For this part of the work we calculated the ionisation energy and minimum direct gap of 6 films that contain oxygen, using HSEsol as implemented in VASP, and the results are collected in the table below. The structures used here were relaxed beforehand with LDA.

<table>
<tr><th>crystal</th><th>crystal structure</th><th>film</th><th>ionisation energy (eV)</th><th>minimum direct gap (eV)</th></tr>
<tr><td>Mg2CdO3(10-10)</td><td>P-3m1</td><td>10.6 Å</td><td>4.2</td><td>0.462</td></tr>
<tr><td>ScAlCu2O4(11-20)</td><td>P-3m1</td><td>7.5 Å</td><td>5.0</td><td>3.101</td></tr>
<tr><td>TaNO(001)</td><td>P2_1/c</td><td>10.1 Å</td><td>7.7</td><td>2.861</td></tr>
<tr><td>HfTiO4(100)</td><td>I-4m2</td><td>7.7 Å</td><td>7.9</td><td>5.028</td></tr>
<tr><td>Hf3TiO8(001)</td><td>Immm</td><td>10.0 Å</td><td>8.0</td><td>3.262</td></tr>
<tr><td>SiO2(001)</td><td>P4_12_12</td><td>8.6 Å</td><td>9.2</td><td>5.542</td></tr>
</table>

Looking across the table, the minimum direct gap and the ionisation energy mostly move together, so that a larger minimum direct gap usually comes with a higher ionisation energy. The comparison between ScAlCu2O4(11-20) and TaNO(001) runs the other way. Although the minimum direct gap of ScAlCu2O4(11-20) is larger, at 3.101 eV against 2.861 eV, its ionisation energy is lower, at 5.0 eV against 7.7 eV.